Calculations were carried out with the unnamed code at the PBEsol level for 9 crystals that contain tantalum. The maximum zone-centre phonon frequency without LO shift and electron mean free path at 300 K obtained are listed below.

```
crystal,"max. phonon at Γ, no LO shift (cm⁻¹)",electron mean free path at 300 K (nm)
TaW7 (Im-3m),226.48,23.3
TaNb2Mo3 (P4/mmm),255.86,15.7
TaRh3 (Cu3Au type),228.63,14.0
TaAlCoNi (P4mm),339.46,6.4
TaNb4C2N3 (P-6m2),697.87,5.6
TaAl6W (Cmmm),398.86,4.6
TiTaCu2 (Pmmm),270.41,3.8
ZrTaSi2 (P4/mmm),411.90,3.2
Ta3W2N5 (P-6m2),614.27,2.3
```

- Crystals with a longer electron mean free path at 300 K tend to have a lower maximum zone-centre phonon frequency without LO shift.
- Not every pair fits. For TaNb4C2N3 the electron mean free path at 300 K is 5.6 nm and the maximum zone-centre phonon frequency without LO shift is 697.87 cm⁻¹. For TiTaCu2 they are 3.8 nm and 270.41 cm⁻¹. The maximum zone-centre phonon frequency without LO shift of TaNb4C2N3 is higher, although its electron mean free path at 300 K is longer.
- Among the crystals listed, the maximum zone-centre phonon frequency without LO shift is highest for TaNb4C2N3, at 697.87 cm⁻¹, and lowest for TaW7, at 226.48 cm⁻¹.